Films that contain magnesium: minimum direct gap and ionisation energy

The table below lists the minimum direct gap and ionisation energy of 15 films that contain magnesium. All values were calculated with PBEsol in VASP.

```
crystal,crystal structure,film,minimum direct gap (eV),ionisation energy (eV)
MgWO4(001),P2/c,4.9 Å,4.4,7.8
Mg3H2Cl4(100),–,"7 Å, Cl at the surface",4.4,7.4
MgTiO3(0001),R-3,18.5 Å,3.6,5.9
MgZn3S4(100),Pmn2_1,3.8 Å,3.2,6.4
Mg2ZnSe2S(100),Cmc2_1,18.5 Å,2.5,6.1
Mg3Zn2CdTe6(10-10),P31m,6.7 Å,2.4,5.7
MgCdTe2(11-20),P3m1,9.1 Å,2.1,5.7
MgGaInO4(11-20),R3m,6.7 Å,1.8,6.1
MgCd4Te2Se3(11-20),R3m,6.6 Å,1.6,5.5
MgZnCdTe3(10-10),P6_3mc,11.6 Å,1.6,5.3
KMgSb(10-10),P6_3mc,4.2 Å,1.5,3.5
MgZn3O4(100),–,"11 Å, Mg at the surface",1.4,5.2
MgCdHgTe3(010),Imm2,9.2 Å,1.3,5.3
MgCdO2(10-10),R-3m,3.6 Å,0.5,5.0
MgScSe2I(100),I-4m2,6.4 Å,0.2,4.9
```

Crystals with a larger minimum direct gap mostly have a higher ionisation energy as well, although this is a tendency and not a strict rule. An exception is Mg3Zn2CdTe6(10-10): its minimum direct gap is larger than that of MgGaInO4(11-20) (2.4 eV against 1.8 eV), yet its ionisation energy is lower (5.7 eV against 6.1 eV). The same kind of deviation appears for KMgSb(10-10) and MgCdHgTe3(010). The minimum direct gap of KMgSb(10-10) is larger (1.5 eV against 1.3 eV), while its ionisation energy, 3.5 eV, is lower than the value of 5.3 eV for MgCdHgTe3(010).